The following table gives calculated values for 6 point defects in crystals that contain tantalum: the outward shift of the neighbours, defect formation energy, maximum shift of a host atom and density of states near the Fermi level, obtained with r2SCAN in VASP.

```
crystal     crystal structure                                             defect  mean outward shift of neighbours (Å)  defect formation energy (eV)  max. shift of a host atom (Å)  DOS within 0.4 eV of the Fermi level (states/eV per atom)
HfTaCN                    R3m                        N vacancy, cell of 27 atoms                                   0.0                          2.75                           0.04                                                      0.312
ScTaGa2Pt2             Pmc2_1         Pt vacancy (4-fold site), cell of 23 atoms                                  −0.6                          2.10                           1.02                                                      0.524
TaWMoN3                    R3                Mo-on-Ta antisite, cell of 24 atoms                                   0.0                          1.77                           0.05                                                      0.478
HfTa2C3                 P-3m1                Ta-on-Hf antisite, cell of 24 atoms                                   0.0                          1.14                           0.03                                                      0.286
TiTa2WSi4                Pmm2                Ta-on-Ti antisite, cell of 32 atoms                                   0.0                          0.48                           0.04                                                      0.419
TiTa2NbC4                 R3m  Nb-on-Ta antisite (site 1 of 2), cell of 32 atoms                                   0.0                          0.09                           0.01                                                      0.310
```

- As a tendency, a higher density of states near the Fermi level goes with a larger maximum shift of a host atom. A few crystals may depart from it.
- An exception can be seen in the Nb-on-Ta antisite in TiTa2NbC4 and the Ta-on-Hf antisite in HfTa2C3. With a density of states near the Fermi level of 0.310 states/eV per atom against 0.286 states/eV per atom, the Nb-on-Ta antisite in TiTa2NbC4 has the higher density of states near the Fermi level, and still its maximum shift of a host atom is smaller: 0.01 Å against 0.03 Å for the Ta-on-Hf antisite in HfTa2C3.
- With 1.02 Å, the maximum shift of a host atom of the Pt vacancy in ScTaGa2Pt2 is the largest in the table. The maximum shift of a host atom of the Nb-on-Ta antisite in TiTa2NbC4, 0.01 Å, is the smallest.

The energies are for neutral defects, where atoms are exchanged with the pure elements.